The surface energy and ionisation energy of 16 films that contain oxygen were computed with r2SCAN. GPAW was used for all runs, and the table shows the results.

| crystal | crystal structure | film | surface energy (J/m²) | ionisation energy (eV) |
|---|---|---|---|---|
| SiO2(100) | P4_12_12 | 10.1 Å | 2.16 | 7.035 |
| ZrO2(001) | P2_1/c | 10.3 Å | 1.56 | 7.327 |
| HfO2(100) | Pca2_1 | 5.2 Å | 1.49 | 7.712 |
| Ba2YTaO6(110) | Fm-3m | 6.0 Å | 1.43 | 5.154 |
| SiGeO4(110) | I4_1md | 8.6 Å | 1.21 | 8.864 |
| TiGeO4(010) | Cmmm | 12.9 Å | 1.06 | 8.109 |
| SnO2(001) | Fd-3m | 4.5 Å | 1.02 | 6.597 |
| GeSnO4(100) | P-42_1m | 4.6 Å | 1.02 | 8.788 |
| V2O5(010) | Pmmn | 17.4 Å | 0.76 | 6.905 |
| Na3BiO4(010) | P2/c | 13.4 Å | 0.70 | 4.986 |
| Y2O3(010) | Pccn | 12.1 Å | 0.65 | 4.241 |
| Ba2TaBiO6(010) | C2/m | 6.1 Å | 0.53 | 5.500 |
| BiVO4(001) | I4_1/a | 11.6 Å | 0.41 | 7.488 |
| AgReO4(001) | I4_1/a | 8.5 Å | 0.28 | 7.367 |
| NaIO4(001) | I4_1/a | 8.8 Å | 0.24 | 8.629 |
| CsReO4(001) | I4_1/amd | 14.7 Å | 0.15 | 7.692 |

At the top of the range in surface energy is SiO2(100), with 2.16 J/m². At the bottom is CsReO4(001), with 0.15 J/m². No clear link between the ionisation energy and the surface energy appears in these results. HfO2(100) and CsReO4(001) have nearly the same ionisation energy, 7.712 eV and 7.692 eV. Their surface energies differ clearly, with 1.49 J/m² against 0.15 J/m².